Maximum shift of a host atom, maximum gap near the Fermi level and outward shift of the neighbours of point defects in crystals that contain tellurium

This table holds the maximum shift of a host atom, maximum gap near the Fermi level and outward shift of the neighbours that I calculated for 8 point defects in crystals that contain tellurium. The calculations were done with PBE in Quantum ESPRESSO 7.5.

| crystal | crystal structure | defect | max. shift of a host atom (Å) | max. gap near the Fermi level (eV) | mean outward shift of neighbours (Å) |
|---|---|---|---|---|---|
| MoTeSe | – | Te-on-Se antisite, sheet, cell of 36 atoms | 0.1 | 1.27 | 0.02 |
| MgZnCd2Te4 | I-4 | Mg-on-Zn antisite, cell of 32 atoms | 0.1 | 1.19 | 0.10 |
| Y2MgTe4 | P-6m2 | Te vacancy (4-fold site), cell of 27 atoms | 0.6 | 0.75 | −0.27 |
| Zn6Te2Se3S | P3m1 | Te vacancy (site 2 of 2), cell of 35 atoms | 0.8 | 0.65 | −0.20 |
| Cd8TeSe7 | Cm | Cd vacancy (site 3 of 8), cell of 31 atoms | 0.4 | 0.52 | −0.19 |
| Cd2TeSe | R3m | Cd-on-Te antisite (site 2 of 2), cell of 32 atoms | 0.2 | 0.35 | 0.04 |
| ZnCd4TeSe4 | R3m | Se vacancy (site 4 of 4), cell of 29 atoms | 0.7 | 0.34 | −0.16 |
| Pb4TeSeS2 | R3m | S-on-Se antisite, −2% biaxial strain in the (0001) plane, cell of 32 atoms | 0.1 | 0.29 | −0.06 |

I find the largest outward shift of the neighbours for the Mg-on-Zn antisite in MgZnCd2Te4 (0.10 Å) and the smallest for the Te vacancy in Y2MgTe4 (−0.27 Å). On the whole, a larger maximum shift of a host atom goes with a smaller outward shift of the neighbours in this table. An exception is the Cd-on-Te antisite in Cd2TeSe: its maximum shift of a host atom (0.2 Å) is larger than that of the S-on-Se antisite in Pb4TeSeS2 (0.1 Å), yet its outward shift of the neighbours (0.04 Å) is larger than that of the S-on-Se antisite in Pb4TeSeS2 (−0.06 Å).